Crystals of space group R-3m: Fermi velocity, elastic constant C12, Debye temperature and band gap

Calculated values, PBEsol in VASP: Fermi velocity, elastic constant C12, Debye temperature and band gap for 11 crystals of space group R-3m, one row per crystal.

```
crystal  mean Fermi velocity (×10⁵ m/s)  C12 (GPa)  elastic Debye temperature (K)  band gap (eV)
VAlC2                              5.25        133                          906.5            0.0
YZrN2                              8.38        107                          681.4            0.0
ZrAlC2                             4.41        129                          597.4            0.0
V2GaC                              3.22         93                          563.9            0.0
HfNbB2                             6.40        121                          512.2            0.0
LaHfN2                             7.21         90                          484.6            0.0
SrSi2                              4.46         38                          411.9            0.0
Mg                                10.23         28                          390.2            0.0
As                                16.03         47                          305.3            0.0
In2AsP                             7.14         51                          267.1            0.0
Lu2C                               2.27         53                          243.7            0.0
```

The Debye temperature and the elastic constant C12 tend to rise together in this table, although a few rows break the pattern. Compare SrSi2 and Lu2C. The Debye temperature of SrSi2 is higher (411.9 K against 243.7 K), and still its elastic constant C12 is lower (38 GPa against 53 GPa). I get the lowest elastic constant C12 for Mg (28 GPa) and the highest elastic constant C12 for VAlC2 (133 GPa).